Calculations with PBEsol+D3(BJ) in SIESTA provided the effective hole mass and density of 8 crystals that contain antimony, which are listed in the table below.

| crystal | hole mass (mₑ) | density (g/cm³) |
|---|---|---|
| GaBSbP (R3m) | 0.207 | 5.1 |
| Al3In2Sb2As3 (Cm) | 0.136 | 4.8 |
| Al5SbAs4 (R3m) | 0.275 | 3.9 |
| InBSbP (R3m) | 0.176 | 5.4 |
| Al4SbAs2P (Amm2) | 0.237 | 3.6 |
| AlBSbP (R3m) | 0.255 | 4.1 |
| Al4GaSb2As3 (I-4m2) | 0.190 | 4.3 |
| AlGa6Sb2As5 (Cm) | 0.075 | 5.2 |

With 5.4 g/cm³, the density of InBSbP is the highest in the table. That of Al4SbAs2P, 3.6 g/cm³, is the lowest. Crystals with a larger effective hole mass tend to have a lower density. The trend does not hold for GaBSbP and Al3In2Sb2As3. Although the effective hole mass of GaBSbP is larger, at 0.207 mₑ compared with 0.136 mₑ, its density is higher: 5.1 g/cm³ against 4.8 g/cm³. Calculations such as these cannot establish that every crystal here can be made, and some of the crystals exist only on paper.